We ran PBEsol calculations in VASP 6.6.1 on 12 nitrogen interstitials and collected their defect formation energy and density of states near the Fermi level in the table below.

| crystal | crystal structure | defect | defect formation energy (eV) | DOS within 0.4 eV of the Fermi level (states/eV per atom) |
|---|---|---|---|---|
| RuO2 | Pa-3 | N interstitial, cell of 25 atoms | 5.198 | 0.49 |
| NbN | WC type | N interstitial, cell of 37 atoms | 4.252 | 0.18 |
| CrMoCN | P-6m2 | N interstitial, cell of 33 atoms | 3.660 | 0.45 |
| CoS2 | Pa-3 | N interstitial, cell of 25 atoms | 3.537 | 0.65 |
| TaNbCN | R3m | N interstitial, cell of 29 atoms | 3.341 | 0.33 |
| MoN | P6_3/mmc | N interstitial, cell of 33 atoms | 3.023 | 0.37 |
| Zr2HfN3 | P-3m1 | N interstitial, cell of 25 atoms | 2.935 | 0.25 |
| Zr5HfN6 | C2/m | N interstitial, cell of 25 atoms | 2.924 | 0.27 |
| Ti2N | P4_2/mnm | N interstitial, cell of 25 atoms | 2.699 | 0.46 |
| Ti2CO | R-3m | N interstitial, cell of 29 atoms | 1.546 | 0.34 |
| Ti6SeS5 | P-6m2 | N interstitial, cell of 37 atoms | 1.237 | 0.59 |
| HfTiMo2Si4 | Pm | N interstitial, cell of 33 atoms | 0.195 | 0.55 |

Plotting the defect formation energy against the density of states near the Fermi level for this set gives no clear pattern. No crystal in the table has a defect formation energy above that of the N interstitial in RuO2 (5.198 eV) or below that of the N interstitial in HfTiMo2Si4 (0.195 eV). All defects here are neutral. Their energies refer to atoms exchanged with the pure elements.